Computed distance to the site's neighbours and change in volume per atom for antimony-doped crystals that contain selenium

For each of 8 antimony-doped crystals that contain selenium, the table shows the distance to the site's neighbours and change in volume per atom. These are calculated values (PBEsol, the unnamed code).

```
crystal      crystal structure                      defect  mean distance to neighbours (Å)  change in volume (%)
Cd3Hg2SeS4               I-4m2  Sb-doped, cell of 30 atoms                             2.65                  2.22
PdSe                    P4_2/m  Sb-doped, cell of 32 atoms                             2.71                  1.96
GaCuHg2Se4               I-42m  Sb-doped, cell of 32 atoms                             2.79                  1.86
Zn5Cd2Se2S5                R3m  Sb-doped, cell of 42 atoms                             2.65                  1.59
MgCu2SiSe4              Pmn2_1  Sb-doped, cell of 32 atoms                             2.57                  1.55
In2CuAsSe2               I-4m2  Sb-doped, cell of 30 atoms                             2.65                  1.33
Zn3Te2Se                 I-4m2  Sb-doped, cell of 30 atoms                             2.56                 -0.10
PdSeS                   Pca2_1  Sb-doped, cell of 24 atoms                             2.58                 -3.65
```

There is a clear tendency here. Where the distance to the site's neighbours is larger, the change in volume per atom is usually larger too. Sb-doped GaCuHg2Se4 and Sb-doped Cd3Hg2SeS4 go against this. Sb-doped GaCuHg2Se4 has the larger distance to the site's neighbours (2.79 Å against 2.65 Å), yet its change in volume per atom is smaller (1.86 % against 2.22 %). Sb-doped GaCuHg2Se4 has the largest distance to the site's neighbours in the table, at 2.79 Å. Sb-doped Zn3Te2Se has the smallest distance to the site's neighbours, at 2.56 Å.